# Results: mean nearest-neighbour distance, minimum optical phonon frequency, density and maximum zone-centre phonon frequency without LO shift of crystals of space group Cmcm

This page collects the mean nearest-neighbour distance, minimum optical phonon frequency, density and maximum zone-centre phonon frequency without LO shift of 10 crystals of space group Cmcm, as calculated with PET-OMat-S in UPET 0.3.1.

| crystal | mean nearest-neighbour distance (Å) | min. optical phonon at Γ (cm⁻¹) | density (g/cm³) | max. phonon at Γ, no LO shift (cm⁻¹) |
|---|---|---|---|---|
| Na2NiAs2 | 2.65 | 57.9 | 3.98 | 332 |
| Ge3Sn | 2.54 | 39.0 | 5.17 | 256 |
| BaCdSeO | 2.51 | −82.3 | 5.93 | 521 |
| SiGe3 | 2.43 | 60.1 | 4.46 | 380 |
| SrPtS2O | 2.40 | −120.2 | 5.99 | 531 |
| Si | 2.35 | 57.7 | 2.12 | 510 |
| Nb3GeN | 2.28 | 110.2 | 8.19 | 596 |
| NaCrF3 | 2.17 | −321.0 | 3.42 | 491 |
| TaSbO5 | 1.91 | −144.6 | 4.83 | 996 |
| Li2FeO4 | 1.76 | 88.7 | 2.91 | 845 |

On the whole, crystals with a higher maximum zone-centre phonon frequency without LO shift have a smaller mean nearest-neighbour distance, though the trend is not strict. One exception is SrPtS2O against NaCrF3: SrPtS2O has the higher maximum zone-centre phonon frequency without LO shift (531 cm⁻¹ against 491 cm⁻¹), yet its mean nearest-neighbour distance is larger, at 2.40 Å compared with 2.17 Å. The mean nearest-neighbour distance is largest for Na2NiAs2 and smallest for Li2FeO4, at 2.65 Å and 1.76 Å respectively. A negative entry in this phonon table marks an imaginary frequency, and a structure with one is not stable in the form given.